**Debye temperature and density for a set of crystals of three elements**

Here we look at 10 crystals of three elements. For each one, the Debye temperature and density were calculated with PET-OMat-S, using UPET 0.3.1.

```
crystal    structure  elastic Debye temperature (K)  density (g/cm³)
HfTiPd6       P4/mmm                            355             11.5
InPd4Bi        P-6m2                            163             11.5
MnGaCo2      Heusler                            500              8.7
AlW4S8         F-43m                            302              7.2
ZrAl2Sn         Pmm2                            341              5.4
Ga3In2As5         C2                            273              5.2
Cd4Se3S         P3m1                            190              5.2
Ti7C3N4         I4mm                            893              5.1
Ca4Te3Se       Pm-3m                            256              4.1
Al7InP8        P-3m1                            388              3.4
```

In this table, the Debye temperature and the density show no clear relation to each other. Of the crystals in the table, Ti7C3N4 has the highest Debye temperature, at 893 K, and InPd4Bi has the lowest, at 163 K.